For this exercise we take 18 crystals that contain nickel and tabulate their elastic constant C44, density and maximum zone-centre phonon frequency without LO shift, values that were calculated with MACE-MPA-0 using MACE.

```
crystal      structure  C44 (GPa)  density (g/cm³)  max. phonon at Γ, no LO shift (cm⁻¹)
Ni2RuSi6         P-3m1       36.8             5.09                                 327.3
InNiAgAu         F-43m       48.1            11.78                                 153.3
InNiCu            I4mm       59.0             9.06                                 191.6
InNiSn          I4/mmm       13.2             8.03                                 167.0
NiMo3       Cu3Au type       83.6             9.96                                 202.7
HfNiGe          P4/nmm       72.0            10.86                                 226.3
In4Ni3Pt            R3       32.7            10.30                                 184.2
KNi2Hg9         P6/mmm        9.7            10.78                                 177.8
FeNi4Pd2Pt        P4mm      111.4            11.23                                 242.7
YNbNi2Sn2          R3m       61.6             7.51                                 249.5
FeCo2Ni3          P4mm      128.5             8.70                                 252.0
ZnNi3C           Pm-3m       51.5             7.95                                 530.5
TiNiGe          P4/nmm       55.2             7.00                                 274.4
Fe3Ni2            R-3m       52.5             8.10                                 238.3
Al2NiCuRu2        P4mm      112.2             8.11                                 348.1
Fe5Co2Ni3       P4/mmm       99.5             8.28                                 236.5
Fe2Ni3            R-3m       69.7             8.43                                 269.1
Al5Ni4Cu         P-6m2       78.5             5.70                                 344.0
```

Of all the crystals in the table, ZnNi3C has the highest maximum zone-centre phonon frequency without LO shift, 530.5 cm⁻¹, and InNiAgAu the lowest, 153.3 cm⁻¹. The maximum zone-centre phonon frequency without LO shift and the density tend to move in opposite directions: where the maximum zone-centre phonon frequency without LO shift is higher, the density is usually lower. One exception is FeNi4Pd2Pt compared with InNiSn. Its maximum zone-centre phonon frequency without LO shift of 242.7 cm⁻¹ exceeds the 167.0 cm⁻¹ of InNiSn, while its density of 11.23 g/cm³ is higher than the 8.03 g/cm³ of InNiSn. The same kind of reversal occurs for Al2NiCuRu2 relative to YNbNi2Sn2. Here Al2NiCuRu2 is the crystal with the higher maximum zone-centre phonon frequency without LO shift, 348.1 cm⁻¹ as opposed to 249.5 cm⁻¹, while its density turns out to be higher than that of YNbNi2Sn2 (8.11 g/cm³ against 7.51 g/cm³).